**Formation energy, volume per atom and band gap across crystals that contain oxygen**

Below are 11 crystals that contain oxygen. For each, formation energy, volume per atom and band gap were computed with AM05 in SIESTA. AM05 usually gives band gaps below the measured values.

| crystal | structure | formation energy (eV/atom) | volume per atom (Å³) | band gap (eV) |
|---|---|---|---|---|
| BaSr2Zr3O9 | P4/mmm | -3.456 | 14.317 | 3.1 |
| Mg2ZrGeO6 | R3 | -2.584 | 10.751 | 4.0 |
| ScAl2InO6 | Cm | -2.727 | 11.615 | 3.2 |
| HfO2 | P2_1/c | -3.606 | 11.380 | 3.9 |
| In4SeSO4 | P-6m2 | -1.196 | 15.590 | 0.0 |
| Sc2AlBiO6 | R-3 | -2.700 | 12.398 | 2.9 |
| AlFeBi2O6 | C2/m | -1.594 | 11.020 | 0.0 |
| LaTa3Pb3O12 | R3m | -2.479 | 13.193 | 3.0 |
| Re2MoO9 | P-3m1 | -1.760 | 13.397 | 0.0 |
| Hg4TeO7 | F-43m | -0.367 | 17.543 | 0.0 |
| ZnAl2O4 | spinel | -2.612 | 9.559 | 4.1 |

At the top for formation energy stands Hg4TeO7, with -0.367 eV/atom. At the bottom stands HfO2, with -3.606 eV/atom. Where the band gap is larger, the formation energy is mostly lower. Exceptions exist. Take Mg2ZrGeO6: its band gap, 4.0 eV, is larger than that of BaSr2Zr3O9, 3.1 eV. Yet its formation energy, -2.584 eV/atom, is higher than that of BaSr2Zr3O9, -3.456 eV/atom. ZnAl2O4 and ScAl2InO6 are another exception. ZnAl2O4 has the larger band gap, 4.1 eV against 3.2 eV. Yet its formation energy is higher, -2.612 eV/atom against -2.727 eV/atom.